# Crystals that contain strontium compared by volume per atom and formation energy

Calculated values of volume per atom and formation energy for 14 crystals that contain strontium are collected in the table. The calculations used MACE-MPA-0 in MACE. Unlike the other columns, the mean atomic mass comes from the formula, not from the calculations.

| crystal | structure | volume per atom (Å³) | mean atomic mass (u) | formation energy (eV/atom) |
|---|---|---|---|---|
| BaSrTi2O6 | Cm | 12.898 | 41.67 | -3.26 |
| SrGaSn | P6_3/mmc | 28.444 | 92.02 | -0.56 |
| K2SrTa2O7 | I4/mmm | 14.925 | 53.31 | -2.90 |
| Sr2TiSnO6 | P4/mmm | 13.011 | 43.78 | -2.81 |
| SrLa2O4 | Cmcm | 17.569 | 61.35 | -3.33 |
| BaSrIn2As2 | Pm | 31.237 | 100.74 | -0.69 |
| BaSrZrHfO6 | Pmmm | 14.812 | 59.07 | -3.44 |
| SrHgO2 | Pnma | 16.457 | 80.05 | -1.65 |
| SrCaCd2O4 | P4/mmm | 15.435 | 52.06 | -1.86 |
| Sr3Hf2SnO9 | P-3m1 | 14.029 | 58.84 | -3.14 |
| SrCaDySbO6 | F-43m | 14.564 | 50.80 | -2.74 |
| SrCaHfTaO6 | I-4 | 13.270 | 58.31 | -3.24 |
| BaSrZr2O6 | Pm | 15.131 | 50.34 | -3.37 |
| SrCdFeBi | I4/mmm | 27.130 | 116.21 | -0.04 |

As a rule, a larger volume per atom goes with a higher mean atomic mass in this table. BaSrZr2O6 runs against this: its volume per atom is larger than that of Sr3Hf2SnO9 (15.131 Å³ against 14.029 Å³), yet its mean atomic mass, 50.34 u, is lower than the 58.84 u of Sr3Hf2SnO9. SrCaCd2O4 and BaSrZrHfO6 also go against the tendency. The volume per atom of SrCaCd2O4 is larger, 15.435 Å³ compared with 14.812 Å³, but the mean atomic mass of SrCaCd2O4 is lower, 52.06 u compared with 59.07 u. With 31.237 Å³, BaSrIn2As2 has the largest volume per atom in the table, while BaSrTi2O6 has the smallest, 12.898 Å³. The 11 crystals that contain oxygen have a mean volume per atom of 14.736 Å³, the others one of 28.937 Å³.